Listed here are 10 films with (001) faces with their electron affinity, minimum direct gap and ionisation energy. All values were calculated with rSCAN in VASP. All calculations use structures relaxed beforehand with r2SCAN.

| crystal | crystal structure | film | electron affinity (eV) | minimum direct gap (eV) | ionisation energy (eV) |
|---|---|---|---|---|---|
| NaH(001) | rock salt | 7.2 Å | 0.8 | 4.7 | 4.444 |
| CsI(001) | – | 12 Å, Cs at the surface | 1.3 | 4.4 | 5.708 |
| MgO(001) | rock salt | 8.4 Å | 1.3 | 4.2 | 5.539 |
| Li4HN(001) | I4_1/a | 4.9 Å | 1.4 | 1.3 | 2.685 |
| LiScO2(001) | P4_12_12 | 8.2 Å | 1.4 | 3.9 | 5.304 |
| CsRb2I3(001) | – | 12 Å, Rb at the surface | 1.7 | 4.3 | 5.862 |
| CaCl2(001) | Pnnm | 8.2 Å | 1.7 | 5.8 | 7.518 |
| BaWO4(001) | I4_1/a | 12.5 Å | 2.3 | 5.0 | 7.277 |
| CdCl2(001) | Pnnm | 3.9 Å | 4.3 | 4.0 | 8.280 |
| CsAg2I3(001) | – | 12 Å, Ag at the surface | 5.5 | 1.3 | 6.723 |

Among these crystals, the highest ionisation energy belongs to CdCl2(001), at 8.280 eV, and the lowest to Li4HN(001), at 2.685 eV. In general, a larger electron affinity goes with a higher ionisation energy in this table, though not in every case.

Compared with CsI(001), Li4HN(001) has the larger electron affinity (1.4 eV against 1.3 eV), but its ionisation energy, 2.685 eV, is lower than the 5.708 eV of CsI(001). CsAg2I3(001) and CaCl2(001) also depart from the tendency. The electron affinity of CsAg2I3(001) is larger (5.5 eV versus 1.7 eV), but its ionisation energy of 6.723 eV is lower than the 7.518 eV of CaCl2(001).